**Table: volume per atom and formation energy of crystals of space group P4mm that contain rhodium**

The table below gives the volume per atom and formation energy of 6 crystals of space group P4mm that contain rhodium, all calculated with SevenNet-0 in SevenNet 0.13.0.

| crystal | volume per atom (Å³) | formation energy (eV/atom) |
|---|---|---|
| Nb2Al5Cu2Rh5 | 14.05 | −0.70 |
| TiNbAl5Cu2Rh5 | 13.98 | −0.76 |
| Ti2Al5Cu2Rh5 | 13.85 | −0.82 |
| Al3NiPtRh | 13.52 | −0.92 |
| Al4NiRhIr2 | 13.22 | −0.91 |
| Al5Ni3CuRh | 12.65 | −0.67 |

The formation energy and the volume per atom seem to vary quite independently of each other in these crystals. Of all the crystals here, Nb2Al5Cu2Rh5 has the largest volume per atom (14.05 Å³) and Al5Ni3CuRh the smallest (12.65 Å³).